**Results for crystals of space group R-3m that contain sulfur: formation energy, band gap and mean nearest-neighbour distance**

We calculated the formation energy, band gap and mean nearest-neighbour distance of 8 crystals of space group R-3m that contain sulfur. The calculations used LAK and were run in VASP 6.6.1.

| crystal | formation energy (eV/atom) | band gap (eV) | mean nearest-neighbour distance (Å) |
|---|---|---|---|
| GeSb2S4 | -0.014 | 0.0 | 2.54 |
| ZnPbS2 | -0.680 | 0.9 | 2.73 |
| LiInS2 | -1.151 | 2.5 | 2.67 |
| CsPt2S3 | -0.924 | 1.5 | 2.58 |
| Sc2AsS | -1.740 | 0.0 | 2.70 |
| Cs2Ga2SO3 | -1.823 | 3.0 | 2.32 |
| Cs2Al2SO3 | -2.508 | 4.4 | 2.24 |
| CsLuS2 | -2.116 | 2.7 | 2.93 |

Crystals with a larger band gap mostly have a lower formation energy. CsPt2S3 and Sc2AsS go against this. CsPt2S3 has a larger band gap (1.5 eV against 0.0 eV), yet its formation energy is higher (-0.924 eV/atom against -1.740 eV/atom). GeSb2S4 has the highest formation energy in the table, -0.014 eV/atom. Cs2Al2SO3 has the lowest, -2.508 eV/atom.